The values of elastic constant C11 and maximum zone-centre phonon frequency without LO shift in this table are calculated, not measured. They come from SevenNet-l3i5 runs in SevenNet 0.13.0 for 12 crystals of three elements.

```
crystal       structure  C11 (GPa)  max. phonon at Γ, no LO shift (cm⁻¹)
BaTiTe3            P3m1       27.5                                   169
Sc2AlSb3          P-6m2       79.4                                   214
AlInSe3        P6_3/mmc       81.2                                   327
Cu2AuSn           P-6m2       86.2                                   244
Ta4AlTe8          F-43m       91.5                                   278
AlNiCu2         Heusler      130.2                                   300
BaPd4O8            R-3m      175.2                                   541
In2Cu3Rh3          R-3m      191.3                                   186
CoPtSi     half-Heusler      267.0                                   311
Sc2Zr2O7          Fd-3m      309.3                                   763
Sc4Ti3O12           R-3      339.7                                   741
TaAlN2            P-3m1      583.5                                   752
```

TaAlN2 has the highest elastic constant C11 in the table, at 583.5 GPa. BaTiTe3 has the lowest, at 27.5 GPa. In this table, the maximum zone-centre phonon frequency without LO shift tends to be higher where the elastic constant C11 is higher. In2Cu3Rh3 and AlInSe3 do not fit the tendency. The elastic constant C11 is 191.3 GPa for In2Cu3Rh3 and 81.2 GPa for AlInSe3. The maximum zone-centre phonon frequency without LO shift is 186 cm⁻¹ for In2Cu3Rh3 and 327 cm⁻¹ for AlInSe3, so the maximum zone-centre phonon frequency without LO shift of In2Cu3Rh3 is lower.